**Net spin moment per atom and density of states near the Fermi level for a set of films that contain manganese**

I calculated net spin moment per atom and density of states near the Fermi level for 7 films that contain manganese with LDA (VWN), using FLEUR MaX-R8.1. The results are collected in the table below. For the structures, I used those obtained earlier by relaxation with PBEsol.

```
crystal       crystal structure                     film  net moment per atom (μB)  DOS within 0.2 eV of the Fermi level (states/eV per atom)
MnRh2Re(110)                  –   8 Å, Re at the surface                     0.638                                                        1.3
MnFeNi2(001)                  –   8 Å, Mn at the surface                     1.838                                                        1.1
NbMnP(010)                 Pnma                    7.1 Å                     0.398                                                        1.0
MnZn(110)             CsCl type                   10.4 Å                     1.523                                                        0.8
Li2Mn(0001)                   –  15 Å, Mn at the surface                     1.392                                                        0.8
MnS(001)              rock salt                   12.4 Å                     2.002                                                        0.7
MnPd(110)             CsCl type                   17.4 Å                     2.195                                                        0.5
```

- In most cases a larger net spin moment per atom goes along with a lower density of states near the Fermi level.
- MnFeNi2(001) and Li2Mn(0001) are an exception. MnFeNi2(001) has the larger net spin moment per atom (1.838 μB against 1.392 μB). Yet its density of states near the Fermi level is higher, at 1.1 states/eV per atom against 0.8 states/eV per atom.
- The largest value of density of states near the Fermi level in this set, 1.3 states/eV per atom, is that of MnRh2Re(110). The smallest, 0.5 states/eV per atom, is that of MnPd(110).